The maximum atomic spin moments shown for the following 7 crystals of space group R3 were obtained by calculation, with PBE+D3(BJ) as the method and VASP 6.6.1 as the code. The mean atomic mass comes from the formula of each crystal rather than from the calculations.

| crystal | mean atomic mass (u) | max. spin moment of an atom (μB) |
|---|---|---|
| Ti2Br3Cl3 | 55.22 | 0.8 |
| VRhGe2Te6 | 106.47 | 2.0 |
| Cr2SiGeTe6 | 97.03 | 3.0 |
| TiNiCl6 | 39.91 | 1.4 |
| CrMoGe2Te6 | 105.88 | 3.0 |
| HfTaVSe6 | 98.25 | 1.5 |
| TiCrI6 | 107.66 | 3.1 |

Of all entries, Ti2Br3Cl3 shows the smallest maximum atomic spin moment, 0.8 μB, while TiCrI6 shows the largest, 3.1 μB. As a rule, the maximum atomic spin moment is larger where the mean atomic mass is higher, though the trend is not strict.

One exception is VRhGe2Te6. Its mean atomic mass of 106.47 u is higher than the 97.03 u of Cr2SiGeTe6, but its maximum atomic spin moment, 2.0 μB, is smaller than that of Cr2SiGeTe6, 3.0 μB. Taking only the 3 crystals that contain chromium, the maximum atomic spin moment averages 3.0 μB. The remaining crystals average 1.4 μB. A similar mean atomic mass does not mean a similar maximum atomic spin moment. For Cr2SiGeTe6 and HfTaVSe6, the mean atomic mass is 97.03 u and 98.25 u, while the maximum atomic spin moment is 3.0 μB and 1.5 μB.